**Formation energy, mean nearest-neighbour distance, band gap and density across crystals that contain hafnium**

The table lists formation energy, mean nearest-neighbour distance, band gap and density for 16 crystals that contain hafnium. All values were calculated with revPBE in GPAW.

| crystal | formation energy (eV/atom) | mean nearest-neighbour distance (Å) | band gap (eV) | density (g/cm³) |
|---|---|---|---|---|
| HfO2 (rutile) | −3.28 | 2.1154 | 3.9 | 8.903 |
| HfO2 (fluorite) | −3.20 | 2.2171 | 3.8 | 10.415 |
| HfS (wurtzite) | −0.93 | 2.4949 | 0.0 | 8.223 |
| Hf2ZnSi (P4/mmm) | −0.28 | 2.8707 | 0.0 | 10.256 |
| HfSiO4 (Cmmm) | −2.64 | 1.8788 | 1.8 | 7.036 |
| HfWSi (I4mm) | −0.20 | 2.7187 | 0.0 | 12.601 |
| Hf6AlSiC4 (P-6m2) | −0.85 | 2.3891 | 0.0 | 10.636 |
| HfPdRuSi2 (I-4m2) | −0.66 | 2.4888 | 0.0 | 9.293 |
| HfNiRuSi2 (I-4m2) | −0.69 | 2.4561 | 0.0 | 8.874 |
| HfMoC (P3m1) | −0.45 | 2.1957 | 0.0 | 11.011 |
| BaHfAl2O6 (P4/mmm) | −2.59 | 2.0272 | 2.1 | 7.048 |
| HfGeO4 (P-4m2) | −2.10 | 1.9695 | 0.9 | 7.831 |
| CaHfAl2O6 (P4/mmm) | −2.66 | 1.9966 | 2.2 | 5.989 |
| HfTaMo2 (P4/mmm) | −0.07 | 2.8287 | 0.0 | 12.816 |
| HfWC (P3m1) | −0.43 | 2.1993 | 0.0 | 14.449 |
| Hf3P2S3 (P-62m) | −1.07 | 2.5777 | 0.0 | 7.236 |

The mean nearest-neighbour distance spans from 1.8788 Å for HfSiO4 to 2.8707 Å for Hf2ZnSi. The mean nearest-neighbour distance and the band gap tend to move in opposite directions. Crystals with a larger mean nearest-neighbour distance mostly have a smaller band gap. HfO2 (rutile) goes against this trend. Its mean nearest-neighbour distance is larger than that of HfSiO4, 2.1154 Å against 1.8788 Å. Yet its band gap is larger, 3.9 eV against 1.8 eV. HfO2 (fluorite) and HfMoC match closely in mean nearest-neighbour distance (2.2171 Å, 2.1957 Å). They part clearly in band gap (3.8 eV, 0.0 eV). Whether each crystal can be made is not shown here. Some are purely hypothetical.